The 7 crystals that contain sulfur in the table come with their volume per atom and band gap. These are mBEEF results from VASP.

```
crystal,structure,volume per atom (Å³),band gap (eV)
AlCuS2,I-42d,18.48,2.5
MgS,P4_2/mnm,23.47,4.6
CdS,P3m1,25.81,1.8
AlCuS2,P6_3/mmc,18.67,2.1
MgCd2HgS4,I-42m,25.02,1.8
Cu3AsS4,P-43m,18.43,0.0
SnS2,Fd-3m,24.11,1.8
```

Of all entries, CdS has the largest volume per atom, 25.81 Å³. Cu3AsS4 has the smallest one, 18.43 Å³. The table shows no clear link between band gap and volume per atom.